Crystals that contain chromium: maximum atomic spin moment, effective hole mass and formation energy

The table we put together listed the maximum atomic spin moment, effective hole mass and formation energy of 13 crystals that contain chromium, all calculated with PBEsol in VASP.

```
crystal             max. spin moment of an atom (μB)  hole mass (mₑ)  formation energy (eV/atom)
LiCrS2 (C2/m)                                    2.7            1.53                       -1.03
MgCr4CdSe8 (F-43m)                               3.0            1.68                       -0.59
LiCrO2 (C2/m)                                    2.6            2.19                       -2.14
MgCr2O4 (I4_1/amd)                               2.7            2.16                       -2.28
Cr2AlSbSe6 (R3)                                  2.9            1.53                       -0.48
Li2CrCoO4 (C2/m)                                 2.6            2.69                       -1.86
MnCr2O4 (C2/m)                                   4.2            1.05                       -1.77
CrAgS2 (R-3m)                                    2.8            2.23                       -0.48
MnCrCdO4 (C2/c)                                  3.5            2.12                       -1.65
TaNbCr2O8 (Imm2)                                 2.7            1.74                       -2.50
CrAgS2 (R3m)                                     2.8            0.75                       -0.47
Rb4CrS4 (P-43m)                                  1.8            2.61                       -0.94
YCrO3 (Pnma)                                     2.7            2.16                       -2.91
```

Looking down the effective hole mass column, Li2CrCoO4 came out on top with 2.69 mₑ, while CrAgS2 (R3m) was at the other end with 0.75 mₑ. Crystals whose effective hole mass was larger usually had a maximum atomic spin moment that was smaller, with some exceptions. One exception was MnCrCdO4 against LiCrS2. MnCrCdO4 had the larger effective hole mass (2.12 mₑ against 1.53 mₑ), yet its maximum atomic spin moment was larger, 3.5 μB against 2.7 μB.